**Density of states near the Fermi level and outward shift of the neighbours for a set of point defects in crystals that contain zirconium**

This table holds 11 point defects in crystals that contain zirconium. For each one it gives the density of states near the Fermi level and outward shift of the neighbours, as calculated with PBEsol in the unnamed code.

| crystal | crystal structure | defect | DOS within 0.4 eV of the Fermi level (states/eV per atom) | mean outward shift of neighbours (Å) |
|---|---|---|---|---|
| Zr5Al2C3 | R-3m | C-on-Al antisite, cell of 30 atoms | 0.4 | -0.04 |
| ZrHfTiN3 | Imm2 | Zr-on-Hf antisite, cell of 30 atoms | 0.4 | 0.03 |
| Zr4CN3 | P4/mmm | N vacancy (site 2 of 2), +2.4% biaxial strain in the (001) plane, cell of 31 atoms | 0.3 | 0.10 |
| Zr2Sb | I4/mmm | Zr vacancy (5-fold site), cell of 29 atoms | 0.7 | -0.09 |
| Zr4Hf4C3N5 | Cm | Zr vacancy (site 2 of 4), cell of 31 atoms | 0.2 | 0.10 |
| ZrReSi | P-62m | Re vacancy, cell of 26 atoms | 0.4 | -0.02 |
| Zr4C3N | Pm-3m | Zr vacancy (next to 4 C and 2 N), cell of 31 atoms | 0.2 | 0.11 |
| ScZrHg6 | P-6m2 | Sc-on-Hg antisite (site 1 of 2), cell of 24 atoms | 0.6 | -0.01 |
| ZrAs | P6_3/mmc | Zr vacancy, cell of 31 atoms | 0.4 | -0.09 |
| Zr6Al2Fe | P-62m | Fe-on-Zr antisite (13-fold site), cell of 27 atoms | 1.1 | -0.06 |
| LiMg14Zr | Amm2 | Mg vacancy (site 1 of 7), cell of 31 atoms | 0.5 | -0.03 |

In most cases, a crystal with a higher density of states near the Fermi level has a smaller outward shift of the neighbours. This is a tendency, not a law. Among the departures from this tendency is the Sc-on-Hg antisite in ScZrHg6. Its density of states near the Fermi level of 0.6 states/eV per atom exceeds the 0.4 states/eV per atom of the Zr vacancy in ZrAs, whereas its outward shift of the neighbours (-0.01 Å) is larger than the -0.09 Å found for the Zr vacancy in ZrAs. Group the crystals that contain nitrogen. There are 4 of them, with a mean outward shift of the neighbours of 0.09 Å. The others average -0.05 Å.